For 11 point defects in crystals that contain carbon, maximum atomic spin moment and gap between filled and empty levels were calculated with HSE06@PBE, using GPAW 26.7.0. The results are collected below. The calculations start from structures that had already been relaxed with PBE.

```
crystal   crystal structure                            defect  max. spin moment of an atom (μB)  gap between filled and empty levels (eV)
Si2CO6                   C2  H interstitial, cell of 37 atoms                               0.3                                      3.66
SiCO4                C222_1                           12.5% N                               0.3                                      2.89
C                   diamond  C interstitial, cell of 33 atoms                               0.3                                      2.26
GeC7                  P-43m  H interstitial, cell of 65 atoms                               0.2                                      1.64
LiC                    Immm        Ga-doped, cell of 32 atoms                               0.2                                      1.45
MgCO3                  R-3c                           12.5% B                               0.2                                      1.18
Si4SnC5                 R3m  C interstitial, cell of 31 atoms                               0.2                                      1.13
SiSnC2                 P3m1                          16.7% Bi                               0.2                                      0.92
MgCdC2O6                R-3        Al-doped, cell of 40 atoms                               0.1                                      0.79
GeC                wurtzite  H interstitial, cell of 49 atoms                               0.2                                      0.77
ZrSiC2                 P3m1        La-doped, cell of 32 atoms                               0.2                                      0.62
```

A larger maximum atomic spin moment tends to come with a larger gap between filled and empty levels. The trend does not always hold. La-doped ZrSiC2 has a larger maximum atomic spin moment than Al-doped MgCdC2O6 (0.2 μB against 0.1 μB), yet its gap between filled and empty levels is smaller: 0.62 eV compared with 0.79 eV. The 4 crystals that contain oxygen have a mean gap between filled and empty levels of 2.13 eV, the others one of 1.26 eV.